VASP calculations at the PBE0 level supplied the band gaps of the 18 crystals of space group I-4 collected here. The structures themselves come from an earlier relaxation with PBEsol. One column stands apart: the mean atomic mass follows from the composition, not from the calculations. These results say nothing about whether each crystal can be made. Some of them have so far existed only on paper.

\begin{tabular}{lrr}
\hline
crystal & band gap (eV) & mean atomic mass (u) \\
\hline
Mg2SiSnN4 & 4.11 & 31.4 \\
Mg2SiSnSb4 & 1.92 & 85.3 \\
AlInCu2Te4 & 2.05 & 97.4 \\
GaInCu2S4 & 2.36 & 55.0 \\
Sc2CdSe4 & 3.64 & 74.0 \\
LiGa2CuS4 & 3.75 & 42.3 \\
Al2CuAgSe4 & 2.86 & 67.7 \\
GaInCu2Te4 & 1.77 & 102.8 \\
Mg2SiSnP4 & 3.01 & 39.9 \\
AlGaCu2Te4 & 2.18 & 91.8 \\
Cu2HgSiSe4 & 1.89 & 84.0 \\
LaScTaNbO8 & 5.99 & 48.8 \\
Mg2SiSnAs4 & 2.51 & 61.9 \\
LiCdPS4 & 4.73 & 39.8 \\
SrCaHfSnO6 & 6.64 & 52.1 \\
LiBePS4 & 4.59 & 25.0 \\
LaScNb2O8 & 5.75 & 41.5 \\
YAlAg2H8 & 2.31 & 28.3 \\
\hline
\end{tabular}

The largest band gap in the table belongs to SrCaHfSnO6, at 6.64 eV, and the smallest band gap to GaInCu2Te4, at 1.77 eV. As a rule, though not without exceptions, the mean atomic mass is lower where the band gap is larger. SrCaHfSnO6 and YAlAg2H8 do not fit the pattern. The band gap of SrCaHfSnO6, 6.64 eV, is larger than that of YAlAg2H8, 2.31 eV, but its mean atomic mass is higher: 52.1 u versus 28.3 u. Replacing one element, step by step, by the one below it in the same group lowers the band gap throughout: Mg2SiSnN4 4.11 eV, Mg2SiSnP4 3.01 eV, Mg2SiSnAs4 2.51 eV, Mg2SiSnSb4 1.92 eV.